## Density and lattice parameter a across crystals of space group Imm2 that contain arsenic, computed values

This report covers 6 crystals of space group Imm2 that contain arsenic. Their density and lattice parameter a were obtained from r2SCAN+rVV10 calculations carried out with VASP 6.6.1. The mean atomic mass in the table is not a result of the calculations but follows directly from the formula.

```
crystal     mean atomic mass (u)  density (g/cm³)  a (Å)
AlIn2SbAs2                    88            5.152  4.298
Ga2InSbAs2                    88            5.544  4.184
GaIn4As3P2                    82            5.223  4.182
Al2GaAs3                      58            4.253  4.008
AlGa2As2N                     55            5.099  3.696
As3N5                         37            5.482  2.839
```

The lattice parameter a spans the range from 2.839 Å for As3N5 to 4.298 Å for AlIn2SbAs2. If you compare two crystals from the table, the one with the higher mean atomic mass usually also has the larger lattice parameter a. If we split the table into the 3 crystals that contain indium and the rest, the mean lattice parameter a comes out at 4.221 Å and 3.514 Å respectively.